Crystals that contain yttrium: elastic constant C11, formation energy and band gap

The table lists the elastic constant C11, formation energy and band gap of 7 crystals that contain yttrium. All values were calculated with LDA in VASP.

| crystal | structure | C11 (GPa) | formation energy (eV/atom) | band gap (eV) |
|---|---|---|---|---|
| YSc2AlN4 | R3m | 411 | -1.972 | 0.0 |
| YNi2 | cubic Laves | 202 | -0.470 | 0.0 |
| YAlO3 | cubic perovskite | 436 | -3.684 | 2.8 |
| YAl3O6 | R3 | 406 | -3.545 | 5.2 |
| LaY3Se4 | Pm-3m | 231 | -1.914 | 0.0 |
| Y3InN4 | Pm-3m | 347 | -1.551 | 0.0 |
| YInAg2S4 | I-4 | 71 | -0.852 | 1.3 |

YAlO3 has the highest elastic constant C11 in the table, 436 GPa. YInAg2S4 has the lowest elastic constant C11, 71 GPa. Sorting by elastic constant C11 roughly reverses the order by formation energy. Crystals with a higher elastic constant C11 mostly have a lower formation energy. The trend does not hold for YSc2AlN4 and YAl3O6. Elastic constant C11: 411 GPa for YSc2AlN4, 406 GPa for YAl3O6. Formation energy: -1.972 eV/atom for YSc2AlN4, -3.545 eV/atom for YAl3O6. So YSc2AlN4 has the higher elastic constant C11, but its formation energy is higher. For the 3 crystals that contain aluminium, the elastic constant C11 averages 418 GPa. For the remaining crystals it averages 213 GPa. YSc2AlN4 and YAl3O6 have nearly the same elastic constant C11 (411 GPa and 406 GPa). Their formation energy differs clearly: -1.972 eV/atom against -3.545 eV/atom.